Table of density of states near the Fermi level and lattice parameter a: crystals of space group P4/mmm that contain antimony

The following 6 crystals of space group P4/mmm that contain antimony were calculated with LDA in SIESTA, and the table reports their density of states near the Fermi level and lattice parameter a. The mean atomic mass given in the table is derived from the composition alone.

```
crystal,mean atomic mass (u),DOS within 0.2 eV of the Fermi level (states/eV per atom),a (Å)
MgZn3Sb2S,70.86,0.32,5.5214
Tl2BiSb,184.88,0.45,4.6841
GaInSb2,107.02,0.55,4.1428
Li3Sb,35.65,0.44,4.1034
AgSbSe2,96.89,0.28,4.0345
InTlSb2,140.68,0.48,4.0112
```

Within this table, knowing the lattice parameter a of a crystal gives little indication of its density of states near the Fermi level. The lattice parameter a is largest for MgZn3Sb2S and smallest for InTlSb2, with values of 5.5214 Å and 4.0112 Å respectively. With lattice parameters a of 4.1428 Å and 4.1034 Å, GaInSb2 and Li3Sb are nearly alike in this respect, but their densities of states near the Fermi level, 0.55 states/eV per atom and 0.44 states/eV per atom, are clearly apart.